The table lists the calculated volume per atom, minimum direct gap and minimum optical phonon frequency of 11 crystals of space group I4_1md, obtained with PBEsol in VASP 6.6.1. The mean atomic mass follows directly from the composition and is not a result of the calculations.

```
crystal,volume per atom (Å³),mean atomic mass (u),minimum direct gap (eV),min. optical phonon at Γ (cm⁻¹)
SiCO4,9.5,17.35,4.89,173.03
TaN,10.7,97.48,0.83,168.05
PtH4,7.7,39.82,2.77,120.80
GeSnO4,10.8,42.56,1.04,119.98
TiSnO4,11.3,38.43,1.66,78.19
ZrTiO4,11.5,33.85,2.51,76.35
Al2Se3,27.2,58.18,2.39,47.31
Ga2TeS2,25.1,66.23,2.11,46.40
Ga2Se3,27.5,75.27,1.72,42.70
Ba2S3,27.6,74.17,1.50,31.74
In2Se3,33.5,93.31,1.29,31.72
```

- The minimum direct gap ranges from 0.83 eV for TaN to 4.89 eV for SiCO4.
- A higher mean atomic mass tends to go with a smaller minimum direct gap.
- Ga2Se3 departs from this: its mean atomic mass is higher than that of GeSnO4 (75.27 u against 42.56 u), yet its minimum direct gap is larger (1.72 eV against 1.04 eV).
- Al2Se3 and TiSnO4 also depart from the tendency: Al2Se3 has the higher mean atomic mass (58.18 u against 38.43 u), yet its minimum direct gap is larger (2.39 eV against 1.66 eV).
- Along Al2Se3 2.39 eV, Ga2Se3 1.72 eV, In2Se3 1.29 eV, with one element descending its group, the minimum direct gap drops at every step.